Table of minimum direct gap, ionisation energy, effective electron mass and mean nearest-neighbour distance for single layers that contain iodine

The table below lists the minimum direct gap, ionisation energy, effective electron mass and mean nearest-neighbour distance of 8 single layers that contain iodine. All values were calculated with r2SCAN in VASP.

```
crystal  minimum direct gap (eV)  ionisation energy (eV)  electron mass (mₑ)  mean nearest-neighbour distance (Å)
CaI2                        4.93                     7.1               0.647                               3.1519
MgI2                        4.71                     6.8               0.396                               2.9315
PbI2                        3.28                     6.7               0.286                               3.2563
BiI3                        3.06                     6.8               0.484                               3.0981
ZnI2                        2.76                     6.4               0.388                               2.8517
SbI3                        2.56                     6.4               0.466                               3.0403
InI3                        2.32                     6.7               1.307                               2.9386
HgI2                        2.21                     6.5               0.461                               2.8361
```

Looking down the table, one sees that the ionisation energy mostly follows the minimum direct gap: crystals with a larger minimum direct gap usually have a higher ionisation energy. The trend does not hold for ZnI2 and InI3. Although ZnI2 has the larger minimum direct gap of the two (2.76 eV against 2.32 eV), its ionisation energy is lower than that of InI3 (6.4 eV against 6.7 eV).